### Crystals of three elements, minimum direct gaps

For 15 crystals of three elements, minimum direct gaps were calculated with TPSS in Quantum ESPRESSO, and the table gives the results. Before these calculations, all structures had been relaxed with r2SCAN. Mean atomic masses come from the formulas, not from the calculations.

```
crystal          structure  minimum direct gap (eV)  mean atomic mass (u)
Na2CO3                C2/m                    4.700                  17.7
TiSi2O6                 C2                    4.635                  22.2
RbNaH2              P4/mmm                    2.430                  27.6
RbKH2               P4/mmm                    3.312                  31.6
YAlO3             P6_3/mmc                    4.215                  32.8
MgZn2O3               P3m1                    1.411                  33.8
ZrTiO4                P2_1                    2.832                  33.8
YAlN2                 C2/m                    1.639                  36.0
HfSi2O6                 C2                    5.929                  36.7
K2NiCl4             P4/mmm                    0.574                  39.8
Sr2OF2                Cmmm                    3.432                  45.8
BaTiO3    cubic perovskite                    2.121                  46.6
CsCu2Cl3              Cmcm                    2.143                  61.1
ZrHf3O8               Cmmm                    3.624                  62.9
Sr4IBr7                 Cm                    4.434                  86.4
```

HfSi2O6 has the largest minimum direct gap in the table, 5.929 eV. The smallest belongs to K2NiCl4, with 0.574 eV. Mean atomic mass and minimum direct gap show no clear relation in this table.